Using SIESTA 5.4.2 with LDA, the mean nearest-neighbour distance, lattice parameter b and formation energy were calculated for 15 crystals of space group P2_1. The table shows the results. Unlike the other columns, the mean atomic mass is not calculated but taken from the formula.

| crystal | mean nearest-neighbour distance (Å) | mean atomic mass (u) | b (Å) | formation energy (eV/atom) |
|---|---|---|---|---|
| CoNiSi2 | 2.305 | 43.4 | 4.3894 | -0.6771 |
| Co2SiGe | 2.307 | 54.6 | 4.4533 | -0.5011 |
| CoPtGe2 | 2.389 | 99.8 | 4.5474 | -0.1661 |
| CoIrSi2 | 2.343 | 76.8 | 4.5719 | -0.6927 |
| CoPtSi2 | 2.338 | 77.5 | 4.6145 | -0.5360 |
| PdWGe2 | 2.531 | 108.9 | 4.8245 | -0.1057 |
| PdRuGe2 | 2.491 | 88.2 | 4.8480 | -0.3346 |
| PdIrGe2 | 2.566 | 111.0 | 4.9060 | -0.2558 |
| WMoGe2 | 2.478 | 106.3 | 4.9245 | -0.0411 |
| HfMoO4 | 2.026 | 56.4 | 5.0030 | -3.0559 |
| Mg2SiGeN4 | 1.847 | 25.7 | 5.0512 | -1.3578 |
| ZrNbO4 | 2.053 | 41.4 | 5.0880 | -3.5156 |
| ZrHfO4 | 2.062 | 55.6 | 5.1696 | -4.0726 |
| NiPdSiGe | 2.344 | 66.5 | 5.9353 | -0.4442 |
| Ga3AsPN | 2.103 | 54.8 | 5.9533 | -0.4535 |

On the whole, the mean nearest-neighbour distance is larger where the mean atomic mass is higher. HfMoO4 goes against this tendency. Its mean atomic mass is higher than that of CoNiSi2 (56.4 u against 43.4 u), yet its mean nearest-neighbour distance, 2.026 Å, is smaller than the 2.305 Å of CoNiSi2. At the top of the range of mean nearest-neighbour distance is PdIrGe2 with 2.566 Å. At the bottom is Mg2SiGeN4 with 1.847 Å.